The table lists the Debye temperature and Young's modulus of 17 crystals that contain gold, calculated with MACE-MPA-0 in MACE.

\begin{tabular}{lrrr}
\hline
crystal & structure & elastic Debye temperature (K) & Young's modulus (GPa) \\
\hline
Zr2AuIrSn2 & R3m & 259.1 & 126.2 \\
In4AgAu3O8 & Imm2 & 273.7 & 96.3 \\
ScAuSn & half-Heusler & 234.6 & 91.2 \\
Al5Ga3Au4 & P-42m & 243.8 & 84.0 \\
NaLa3Au2O6 & C2/m & 251.4 & 72.2 \\
AuS & rock salt & 197.5 & 69.2 \\
LiAuGe & P6\_3/mmc & 209.6 & 63.2 \\
Cu3Au5Sn8 & C2/m & 164.8 & 52.2 \\
BaAu2SnO4 & P-3m1 & 185.1 & 45.6 \\
InAu2 & I4/mmm & 132.7 & 45.4 \\
YCu3Au2O6 & C2/m & 201.9 & 43.2 \\
AuSnAs & C2 & 142.6 & 35.5 \\
InCuAu2Sn4 & P2/m & 130.2 & 31.4 \\
GaAuS2 & P3m1 & 160.1 & 30.9 \\
AlGaAu & P4mm & 141.9 & 30.8 \\
Au2Se3 & Fdd2 & 129.5 & 28.6 \\
In3AuSn & Cm & 107.8 & 21.4 \\
\hline
\end{tabular}

Zr2AuIrSn2 has the highest Young's modulus, 126.2 GPa, while In3AuSn has the lowest, 21.4 GPa. A higher Young's modulus is, as a rule, accompanied by a higher Debye temperature. Cu3Au5Sn8 departs from this pattern relative to YCu3Au2O6. Its Young's modulus is higher, 52.2 GPa against 43.2 GPa, while its Debye temperature is lower, 164.8 K against 201.9 K.